Young's modulus, mean nearest-neighbour distance and formation energy of crystals of three elements

This entry covers 7 crystals of three elements. Their Young's modulus, mean nearest-neighbour distance and formation energy were calculated with revPBE+D3, using SIESTA 5.4.2. Unlike the other columns, the mean atomic mass follows directly from the formula.

```
crystal	structure	mean atomic mass (u)	Young's modulus (GPa)	mean nearest-neighbour distance (Å)	formation energy (eV/atom)
Na9SbP2	Immm	32.55	30.53	3.0209	-0.3626
GaIn2Sb3	I-4m2	110.77	58.62	2.7837	-0.1542
Zn2CdTe3	C222_1	104.33	42.90	2.6941	-0.3050
GaIn2As3	I-4m2	87.35	72.24	2.5934	-0.3000
Cd3SeS2	Imm2	80.05	33.73	2.5538	-0.6973
Sr2CaO3	P-3m1	43.89	153.14	2.5138	-2.9471
Al5BiP4	I-4	46.78	108.36	2.4089	-0.4765
```

The Young's modulus tends to fall as the mean nearest-neighbour distance rises. Some crystals do not follow this. GaIn2Sb3 has a larger mean nearest-neighbour distance than Cd3SeS2, at 2.7837 Å against 2.5538 Å. Yet its Young's modulus is higher, at 58.62 GPa against 33.73 GPa. The Young's modulus ranges from 30.53 GPa for Na9SbP2 to 153.14 GPa for Sr2CaO3.